## Exercise: band gaps of crystals of space group Pm-3m that contain oxygen

Below are 13 crystals of space group Pm-3m that contain oxygen. Their band gaps were computed at the r2SCAN level with VASP 6.6.1. The geometries used here come from an earlier relaxation with PBEsol. One column is not a calculated result. The mean atomic mass follows from the formula of each crystal.

```
crystal,mean atomic mass (u),band gap (eV)
Li8S3O,14,3.567
Mg3ZnO4,25,2.994
Ca4SO3,30,3.356
Mg3CdO4,31,1.821
Ca4S3O,34,2.651
Fe3NiO,48,0.000
GaFe3O,51,0.000
MgCd3O4,53,0.463
NbO,54,0.000
Na3AuO,56,1.353
MnCd3O4,57,0.178
BaCd3O4,67,0.000
Ba3CdO4,74,0.000
```

A tendency appears when we sort by the band gap. As the band gap becomes larger, the mean atomic mass mostly becomes lower. An exception to the trend: Na3AuO has a larger band gap than Fe3NiO (1.353 eV against 0.000 eV), but a higher mean atomic mass (56 u against 48 u). Of the crystals in the table, 3 contain sulfur. Their average band gap is 3.191 eV. For the remaining crystals the average is 0.681 eV.